# Calculated electron affinity and minimum direct gap of films that contain selenium

We calculated the electron affinity and minimum direct gap of 13 films that contain selenium at the PBEsol level with GPAW 26.7.0. The values are listed in the table below.

| crystal | crystal structure | film | electron affinity (eV) | minimum direct gap (eV) |
|---|---|---|---|---|
| BaSeO3(010) | P2_1/m | 8.5 Å | 2.468 | 3.507 |
| Mg4TeSeS2(11-20) | P3m1 | 4.2 Å | 3.159 | 3.150 |
| MgCdSe2(110) | I-42d | 6.4 Å | 3.820 | 2.057 |
| Zn2HgSe3(100) | Imm2 | 4.1 Å | 3.778 | 1.859 |
| YHSe(11-20) | P-6m2 | 9.5 Å | 3.133 | 1.617 |
| Tl2BiSbSe4(010) | C2/m | 4.2 Å | 3.338 | 1.568 |
| CdSe(10-10) | wurtzite | 7.4 Å | 4.378 | 1.310 |
| BaTiSe3(11-20) | P3m1 | 6.8 Å | 3.672 | 1.296 |
| SnPb2Se3(100) | I4/mmm | 4.3 Å | 3.556 | 1.230 |
| BaSeS3(001) | P2_1/m | 13.6 Å | 3.919 | 0.983 |
| Ga2Se3(0001) | P6_122 | 16.0 Å | 4.859 | 0.962 |
| ZnHgSeS(11-20) | R3m | 12.2 Å | 4.702 | 0.958 |
| HgPb3Te3Se(010) | Amm2 | 18.2 Å | 4.159 | 0.643 |

The electron affinity ranges from 2.468 eV for BaSeO3(010) to 4.859 eV for Ga2Se3(0001). Crystals with a larger electron affinity generally have a smaller minimum direct gap, although the trend is not without exceptions. The trend does not hold for MgCdSe2(110) and Tl2BiSbSe4(010). The electron affinity is larger for MgCdSe2(110) (3.820 eV) than for Tl2BiSbSe4(010) (3.338 eV), but the minimum direct gap of MgCdSe2(110), 2.057 eV, is larger than the 1.568 eV of Tl2BiSbSe4(010). Mg4TeSeS2(11-20) and YHSe(11-20) have almost the same electron affinity (3.159 eV and 3.133 eV) but clearly different values of minimum direct gap (3.150 eV and 1.617 eV).